# Formation energy, band gap and mean nearest-neighbour distance computed for crystals that contain oxygen

We calculated the formation energy, band gap and mean nearest-neighbour distance of 14 crystals that contain oxygen with HSE06, using the unnamed plane-wave code. The results are listed below. The mean atomic mass is not a calculated result. It follows directly from the formula.

\begin{tabular}{lrrrr}
\hline
crystal & mean atomic mass (u) & formation energy (eV/atom) & band gap (eV) & mean nearest-neighbour distance (Å) \\
\hline
ScTaPb2O6 (I4/m) & 74 & -2.4117 & 3.4 & 2.13 \\
Ba4SrO5 (I4/m) & 72 & -2.5836 & 3.5 & 2.66 \\
Ba2LaTaO6 (Fm-3m) & 69 & -3.1681 & 5.0 & 2.24 \\
Bi2SeO6 (Ccce) & 66 & -0.9479 & 3.6 & 1.94 \\
IrRuO4 (Cmmm) & 60 & -0.8846 & 0.0 & 1.93 \\
YTaO4 (Cmc2\_1) & 56 & -3.3291 & 5.2 & 1.99 \\
Ta3VO10 (P1) & 54 & -2.7412 & 3.6 & 1.83 \\
CoPdO2 (R-3m) & 49 & -1.0933 & 0.0 & 1.91 \\
LaYGa2O6 (R32) & 46 & -2.7793 & 5.7 & 2.04 \\
Sc4O (Pm-3m) & 39 & -1.0869 & 0.0 & 2.47 \\
SiGeSn2O8 (I-4m2) & 39 & -1.8282 & 3.7 & 1.75 \\
Ni3CuO4 (Fmmm) & 38 & -1.0042 & 0.0 & 1.87 \\
SrCaGe2O6 (P4/mmm) & 37 & -2.2583 & 2.4 & 2.04 \\
Mg4ZnNi3O8 (P-6m2) & 29 & -2.0436 & 2.8 & 2.01 \\
\hline
\end{tabular}

The 4 crystals that contain tantalum have a mean band gap of 4.3 eV, the others a mean of 2.2 eV. Crystals with a larger band gap mostly have a lower formation energy. The tendency does not hold for Bi2SeO6 and SrCaGe2O6. Although Bi2SeO6 has a larger band gap (3.6 eV against 2.4 eV), its formation energy of -0.9479 eV/atom is higher than the -2.2583 eV/atom of SrCaGe2O6. Not all of these crystals are necessarily possible to make, and calculations of this kind cannot decide this. Some exist only on paper.